The band gap and effective electron mass shown here for 8 crystals that contain sulfur come from LDA calculations run in CP2K 2026.2. Before these calculations, all structures were relaxed with PBE+D3(BJ). No calculation is involved in the mean atomic mass, which is taken from the formula.

| crystal | mean atomic mass (u) | band gap (eV) | electron mass (mₑ) |
|---|---|---|---|
| Mo2TeS3 (Imm2) | 69.28 | 0.5 | 0.624 |
| Sb2S3 (Pnma) | 67.94 | 1.1 | 0.527 |
| Sb7AsS12 (Pm) | 65.60 | 1.0 | 0.425 |
| As4Se2S2BrCl3 (Pm) | 59.00 | 1.1 | 0.371 |
| Sb2SeS2 (Pnma) | 77.32 | 0.8 | 0.350 |
| As2SeSBrCl (Pm) | 62.70 | 1.1 | 0.349 |
| As2SeSBr2 (P2_1/m) | 70.11 | 1.0 | 0.308 |
| Bi2Sb2Te3S3 (Cm) | 114.05 | 0.4 | 0.161 |

With almost equal mean atomic mass (69.28 u for Mo2TeS3, 67.94 u for Sb2S3), the two still differ clearly in band gap: 0.5 eV and 1.1 eV. Where the mean atomic mass is higher, the band gap tends to be smaller. Against the tendency, Sb2S3 has a higher mean atomic mass than Sb7AsS12 (67.94 u against 65.60 u) and still a band gap that is larger, 1.1 eV against 1.0 eV. Averaged over the 4 crystals that contain arsenic, the band gap is 1.1 eV. For the rest it is 0.7 eV.